Calculations with MACE-MPA-0 in MACE gave the minimum optical phonon frequency, elastic constant C12, elastic constant C44 and elastic constant C11 of 16 crystals that contain tantalum, which are collected in the table.

| crystal | structure | min. optical phonon at Γ (cm⁻¹) | C12 (GPa) | C44 (GPa) | C11 (GPa) |
|---|---|---|---|---|---|
| TaNbMoC3 | I4mm | 108 | 303.6 | 150 | 609.9 |
| Ta3W3C4 | P3m1 | 21 | 217.1 | 82 | 499.3 |
| TaVMo | P3m1 | 151 | 197.1 | 95 | 300.9 |
| TaV4CN4 | P3m1 | 67 | 188.0 | 68 | 457.6 |
| TaNb2Ru9 | P-3m1 | 49 | 184.4 | 94 | 412.0 |
| TiTaW2 | P4/mmm | 106 | 178.8 | 56 | 286.1 |
| TaNi3CuW | R3m | 51 | 175.8 | 91 | 414.4 |
| TaMn2B6 | P6/mmm | 106 | 173.4 | 171 | 594.4 |
| TiTa2Co9 | R3m | 77 | 172.2 | 78 | 377.9 |
| ScTaBO | P-6m2 | 82 | 157.9 | 126 | 399.4 |
| HfTa2SiC2 | P-3m1 | 73 | 138.7 | 51 | 353.9 |
| CaLaTa2O6 | Fm-3m | -173 | 119.4 | 19 | 372.1 |
| KLaTa2O6 | P4/mmm | -38 | 107.6 | 43 | 345.5 |
| YHf2TaO8 | I-4 | 83 | 105.6 | 20 | 325.8 |
| Li2Ta2PbO7 | I4/mmm | -66 | 104.2 | 76 | 282.4 |
| SrTaRu2Si2 | P4mm | 72 | 65.3 | 26 | 168.5 |

In general, the elastic constant C12 is higher where the elastic constant C11 is higher. Compared with TaVMo, ScTaBO has a higher elastic constant C11, 399.4 GPa against 300.9 GPa. Its elastic constant C12, however, is lower: 157.9 GPa against 197.1 GPa. The elastic constant C11 ranges from 168.5 GPa for SrTaRu2Si2 to 609.9 GPa for TaNbMoC3. The 4 crystals that contain carbon have a mean elastic constant C11 of 480.2 GPa. The others have a mean of 356.6 GPa.

In the table below, a negative phonon frequency denotes an imaginary frequency. Such a value indicates that the structure is not stable in this form. Calculations of this kind do not show whether all of these crystals can be made, and some of them exist only on paper.